Gallium-doped crystals compared by maximum gap near the Fermi level, distance to the site's neighbours and change in volume per atom

The table lists the maximum gap near the Fermi level, distance to the site's neighbours and change in volume per atom of 9 gallium-doped crystals, calculated with r2SCAN in the unnamed code.

| crystal | crystal structure | defect | max. gap near the Fermi level (eV) | mean distance to neighbours (Å) | change in volume (%) |
|---|---|---|---|---|---|
| SiC | P6_3mc | Ga-doped, cell of 32 atoms | 2.305 | 1.9937 | 1.2 |
| Ag2SO3 | P2_1/c | Ga-doped, cell of 48 atoms | 1.438 | 1.7877 | 0.4 |
| SrSiO3 | C2/c | Ga-doped, cell of 30 atoms | 4.904 | 1.8297 | 1.9 |
| Si | I4_1/amd | Ga-doped, +1% biaxial strain in the (001) plane, cell of 54 atoms | 0.523 | 2.3865 | -0.1 |
| SnPbTeS | R3m | Ga-doped, cell of 28 atoms | 0.341 | 2.7744 | -4.0 |
| Mg2InAgTe4 | I-42m | Ga-doped, cell of 32 atoms | 1.651 | 2.6517 | -1.3 |
| TiZnO3 | R-3 | Ga-doped, cell of 40 atoms | 3.335 | 2.0244 | -0.3 |
| ZnCd4Te4Se | I-4m2 | Ga-doped, cell of 50 atoms | 0.954 | 2.7400 | 0.0 |
| MgGeO3 | R-3 | Ga-doped, cell of 40 atoms | 4.168 | 2.0873 | 1.5 |

Most crystals with a larger maximum gap near the Fermi level also have a larger change in volume per atom, with some exceptions. The trend does not always hold. Ga-doped TiZnO3 has a larger maximum gap near the Fermi level than Ga-doped Ag2SO3 (3.335 eV against 1.438 eV), yet its change in volume per atom is smaller: -0.3 % compared with 0.4 %.

Ga-doped Mg2InAgTe4 and Ga-doped Si also run against the trend. The maximum gap near the Fermi level of Ga-doped Mg2InAgTe4 is larger (1.651 eV against 0.523 eV), but the change in volume per atom of Ga-doped Mg2InAgTe4, -1.3 %, is smaller than the -0.1 % found for Ga-doped Si. The maximum gap near the Fermi level ranges from 0.341 eV for Ga-doped SnPbTeS to 4.904 eV for Ga-doped SrSiO3.